# Calculated density of states near the Fermi level, work function, surface energy and mean nearest-neighbour distance for films with (001) faces that contain silver

Listed are 7 films with (001) faces that contain silver with their density of states near the Fermi level, work function, surface energy and mean nearest-neighbour distance, as calculated with PBEsol in GPAW 26.7.0.

```
crystal          crystal structure    film  DOS within 0.2 eV of the Fermi level (states/eV per atom)  work function (eV)  surface energy (J/m²)  mean nearest-neighbour distance (Å)
AgF(001)                 rock salt  12.2 Å                                                        0.5                 5.5                   0.29                                2.435
AgAu4(001)                    C2/m  12.3 Å                                                        0.3                 5.0                   1.16                                2.818
Cu6Ag(001)                    C2/m   5.7 Å                                                        0.3                 4.5                   2.00                                2.490
Mn2AgPdAs2(001)              P-4m2   6.5 Å                                                        0.3                 4.2                   0.72                                2.723
Hf2Ag(001)                  I4/mmm  11.8 Å                                                        1.4                 3.9                   2.98                                2.949
ZrAgGe(001)                 I4/mmm   7.2 Å                                                        0.4                 3.9                   1.62                                2.740
Zr2Ag(001)                  I4/mmm  17.9 Å                                                        1.1                 3.8                   2.45                                2.965
```

In most cases, the mean nearest-neighbour distance decreases as the work function increases. One exception is AgAu4(001) compared with Mn2AgPdAs2(001): its work function is larger (5.0 eV against 4.2 eV), but its mean nearest-neighbour distance is larger (2.818 Å against 2.723 Å). The largest mean nearest-neighbour distance is found for Zr2Ag(001) and the smallest mean nearest-neighbour distance for AgF(001), at 2.965 Å and 2.435 Å.